The effective hole mass, band gap and effective electron mass in this table belong to 6 crystals of space group P-43m and result from calculations with LDA in PySCF 2.15.1. The structures come from an earlier relaxation with PBEsol, not with the method used here. The formula alone fixes the mean atomic mass, so this column does not come from the calculations.

| crystal | hole mass (mₑ) | band gap (eV) | electron mass (mₑ) | mean atomic mass (u) |
|---|---|---|---|---|
| Cd4Te3Se | 0.11 | 0.431 | 0.040 | 113.93 |
| Si3Ge5 | 0.13 | 0.345 | 0.101 | 55.93 |
| GaB3P4 | 0.24 | 0.425 | 0.228 | 28.26 |
| Ga3BP4 | 0.31 | 1.147 | 0.291 | 42.98 |
| SiC7 | 0.42 | 2.755 | 0.419 | 14.02 |
| Si3C5 | 0.48 | 1.380 | 0.573 | 18.04 |

The band gap is largest for SiC7, at 2.755 eV, and smallest for Si3Ge5, at 0.345 eV. In general, a larger band gap goes with a larger effective hole mass in this table. Cd4Te3Se does not fit this tendency: its band gap is larger than that of Si3Ge5 (0.431 eV against 0.345 eV), yet its effective hole mass is smaller, 0.11 mₑ against 0.13 mₑ. The 3 crystals that contain silicon have a mean band gap of 1.493 eV. The others average 0.668 eV. Band gaps from LDA usually come out smaller than measured ones.